For 9 phosphorus-doped crystals that contain arsenic, the following table gives the substitution energy, distance to the site's neighbours and change in volume per atom. These values come from calculations with PBE, carried out in the unnamed code.

<table>
<tr><th>crystal</th><th>crystal structure</th><th>defect</th><th>substitution energy (eV)</th><th>mean distance to neighbours (Å)</th><th>change in volume (%)</th></tr>
<tr><td>CuAsS</td><td>Pnma</td><td>P-doped, cell of 24 atoms</td><td>0.561</td><td>2.2649</td><td>−0.05</td></tr>
<tr><td>Cd3As2</td><td>P4_2/nmc</td><td>P-doped, cell of 40 atoms</td><td>0.059</td><td>2.5733</td><td>−0.55</td></tr>
<tr><td>InAs</td><td>zinc blende</td><td>P-doped, cell of 32 atoms</td><td>0.034</td><td>2.6060</td><td>−0.70</td></tr>
<tr><td>ZnCdAs4</td><td>F222</td><td>P-doped, cell of 24 atoms</td><td>−0.030</td><td>2.4565</td><td>−0.90</td></tr>
<tr><td>AlIn5As6</td><td>Cm</td><td>P-doped, cell of 24 atoms</td><td>−0.009</td><td>2.5711</td><td>−0.94</td></tr>
<tr><td>FeReAs</td><td>P-62m</td><td>P-doped, cell of 27 atoms</td><td>−1.558</td><td>2.1593</td><td>−1.05</td></tr>
<tr><td>CrNiAs</td><td>P-62m</td><td>P-doped, cell of 27 atoms</td><td>−0.923</td><td>2.3631</td><td>−1.48</td></tr>
<tr><td>Ga7Sb6As</td><td>R3m</td><td>P-doped, cell of 42 atoms</td><td>−0.274</td><td>2.4514</td><td>−1.70</td></tr>
<tr><td>Al4Ga4Sb5As3</td><td>Cm</td><td>P-doped, cell of 32 atoms</td><td>−0.679</td><td>2.4569</td><td>−2.41</td></tr>
</table>

A general trend links the two properties, in that a larger change in volume per atom usually comes with a higher substitution energy. A counterexample is provided by P-doped FeReAs, whose change in volume per atom of −1.05 % is larger than the −1.70 % of P-doped Ga7Sb6As, while its substitution energy (−1.558 eV) is nevertheless lower than the −0.274 eV of P-doped Ga7Sb6As.